This table gives 13 crystals of space group Cmmm with their volume per atom and density, calculated in the unnamed code with r2SCAN+rVV10.

| crystal | volume per atom (Å³) | density (g/cm³) |
|---|---|---|
| SnSiO4 | 9.8 | 5.96 |
| SiGeSn2O8 | 10.2 | 6.33 |
| VRu2WO8 | 10.4 | 7.54 |
| ZrTi3O8 | 10.9 | 4.59 |
| Zn2CdCo6Si3 | 11.3 | 8.36 |
| Hf2VWO8 | 11.8 | 8.45 |
| HfSnO4 | 12.3 | 8.15 |
| ZrTi2Pb3O9 | 12.9 | 8.20 |
| Ba4Zr5PbO15 | 14.7 | 6.58 |
| In3Ni2Cu | 17.2 | 8.48 |
| Sb4TeSO4 | 17.2 | 6.85 |
| Pb3TeS2 | 29.1 | 7.74 |
| RbKAl2Br8 | 31.8 | 3.56 |

Between volume per atom and density the table shows no evident link. The mean atomic mass divided by the volume per atom gives the density. In u and Å³, the factor 1.6605 converts it to g/cm³. The density of In3Ni2Cu, 8.48 g/cm³, is the highest in the table. That of RbKAl2Br8, 3.56 g/cm³, is the lowest.

These calculations do not show whether all of these crystals can be made. Some exist only on paper.